The table below lists the volume per atom and density of states near the Fermi level of 14 crystals that contain zirconium, calculated with revTPSS in VASP. Unlike the other columns, the mean atomic mass is taken from the formula rather than from the calculations.

| crystal | volume per atom (Å³) | DOS within 0.2 eV of the Fermi level (states/eV per atom) | mean atomic mass (u) |
|---|---|---|---|
| ZrTe (NiAs type) | 23.41 | 0.3 | 109 |
| Zr3Ga (Cu3Au type) | 20.02 | 0.7 | 86 |
| Zr2Rh (I4/mcm) | 19.41 | 1.4 | 95 |
| ZrOs (CsCl type) | 17.21 | 0.2 | 141 |
| Zr2AlC (P6_3/mmc) | 17.20 | 0.3 | 55 |
| ZrTaSiGe (Pmmm) | 17.02 | 0.5 | 93 |
| ZrTiSiGe (Pmmm) | 16.57 | 0.5 | 60 |
| ZrRuAs (P-62m) | 16.17 | 0.6 | 89 |
| ZrNiGe2 (Pmc2_1) | 15.76 | 0.5 | 74 |
| ZrWC2 (Pmm2) | 11.72 | 0.8 | 75 |
| Zr2VC3 (P-3m1) | 11.53 | 0.4 | 45 |
| ZrNbN2 (P4/mmm) | 11.34 | 0.4 | 53 |
| ZrWN2 (P-6m2) | 10.93 | 0.2 | 76 |
| ZrRu2N3 (I4/mmm) | 10.50 | 0.5 | 56 |

The smallest volume per atom is obtained for ZrRu2N3 (10.50 Å³) and the largest volume per atom for ZrTe (23.41 Å³). Mean atomic mass and volume per atom follow each other loosely: the crystals with a higher mean atomic mass are mostly those with a larger volume per atom. An exception is found for ZrWN2 and Zr2AlC: ZrWN2 has the higher mean atomic mass of the two (76 u against 55 u), yet its volume per atom is smaller (10.93 Å³ against 17.20 Å³). Of the crystals listed, 3 contain nitrogen. Their mean volume per atom is 10.92 Å³, against 16.91 Å³ for the remainder.